### Table of volume per atom and formation energy: crystals of space group P-6m2

Calculated with r2SCAN+rVV10 in the unnamed plane-wave code, the volume per atom and formation energy of 12 crystals of space group P-6m2 are listed here.

```
crystal      volume per atom (Å³)  formation energy (eV/atom)
B2AsN                      13.492                        0.63
Cr3Fe3Ir2                  11.475                        0.25
CdSnTe2                    40.356                       -0.15
W2Te3Se                    24.326                       -0.19
TiMo3Te8                   26.203                       -0.40
InPbAsI2                   41.388                       -0.46
TaCoTe2Se2                 22.673                       -0.46
MgSnSe2                    32.741                       -0.69
NbW2MoSe8                  21.026                       -0.73
NbW2MoSe4S4                19.673                       -0.89
BaSrNi2S6                  20.582                       -1.16
ScAlN2                     11.642                       -1.68
```

Knowing the volume per atom of a crystal here says little about its formation energy. Volume per atom ranges from 11.475 Å³ for Cr3Fe3Ir2 to 41.388 Å³ for InPbAsI2.